### A look at net spin moments per atom in crystals that contain manganese

Calculations with LDA in CP2K give the net spin moments per atom of 11 crystals that contain manganese, collected in the table below. The atoms sit where a prior relaxation with PBEsol placed them. The column for mean atomic mass is the exception here: it is read off the formula, not computed.

| crystal | structure | mean atomic mass (u) | net moment per atom (μB) |
|---|---|---|---|
| MnF2 | rutile | 30.98 | 0.000 |
| MnCdSe2 | Cm | 81.32 | 0.000 |
| MnFeGe2 | P2_1 | 64.01 | 0.791 |
| MnCrAsP | P3m1 | 53.21 | 1.045 |
| Ca3Mn2O7 | Cmcm | 28.51 | 0.500 |
| MnCd2Te2Se | Imm2 | 102.32 | 0.833 |
| Mn2Ga5 | P4/mbm | 65.50 | 0.625 |
| Na4MnSiF12 | R-3m | 22.39 | 0.167 |
| MnZnSe2 | C2/m | 69.56 | 0.000 |
| VMnB | Fmmm | 38.90 | 0.155 |
| MnS2 | Fd-3m | 39.69 | 0.957 |

As for net spin moment per atom and mean atomic mass, the table gives no sign that one tracks the other.